Calculated values of maximum shift of a host atom and outward shift of the neighbours are given below for 9 point defects in crystals that contain zinc. All calculations were performed with Stillinger-Weber in LAMMPS 22 Jul 2025.

```
crystal     crystal structure                                                                                defect  max. shift of a host atom (Å)  mean outward shift of neighbours (Å)
ZnCd2HgS4                P3m1                                     Hg-on-Cd antisite (site 2 of 2), cell of 32 atoms                           0.03                                 0.011
Zn2Cd4Se5S               P3m1                                            Se vacancy (site 3 of 5), cell of 35 atoms                           0.08                                -0.057
Zn2SeS                   P3m1                                            Zn vacancy (site 4 of 6), cell of 47 atoms                           0.12                                 0.085
Zn3Cd2SeS4                R3m                                     Zn-on-Cd antisite (site 2 of 2), cell of 30 atoms                           0.13                                -0.119
Zn3HgS4                  P3m1                                     Hg-on-Zn antisite (site 1 of 6), cell of 48 atoms                           0.17                                 0.147
Zn2TeS                    R3m                                                    S-on-Te antisite, cell of 28 atoms                           0.22                                -0.205
Zn6Se5S                  P3m1                                            Zn vacancy (site 3 of 6), cell of 47 atoms                           0.33                                -0.236
ZnS                    P6_3mc  Zn vacancy (site 1 of 2), −1.5% biaxial strain in the (0001) plane, cell of 31 atoms                           0.36                                -0.308
Zn2TeSe                  P3m1                                           Zn vacancy (next to 4 Se), cell of 31 atoms                           0.63                                -0.234
```

The maximum shift of a host atom is largest for the Zn vacancy in Zn2TeSe and smallest for the Hg-on-Cd antisite in ZnCd2HgS4, with values of 0.63 Å and 0.03 Å respectively. Crystals with a larger outward shift of the neighbours mostly have a smaller maximum shift of a host atom.

One exception is given by the Hg-on-Zn antisite in Zn3HgS4 and the Se vacancy in Zn2Cd4Se5S, with values of outward shift of the neighbours of 0.147 Å and -0.057 Å and values of maximum shift of a host atom of 0.17 Å and 0.08 Å. Here the crystal with the larger outward shift of the neighbours, the Hg-on-Zn antisite in Zn3HgS4, has the larger maximum shift of a host atom. A mean maximum shift of a host atom of 0.08 Å is found for the 3 crystals that contain cadmium. For the others, the mean is 0.30 Å. For the Zn vacancy in Zn6Se5S and the Zn vacancy in Zn2TeSe, the values of outward shift of the neighbours lie close together (-0.236 Å, -0.234 Å), whereas those of maximum shift of a host atom do not (0.33 Å, 0.63 Å).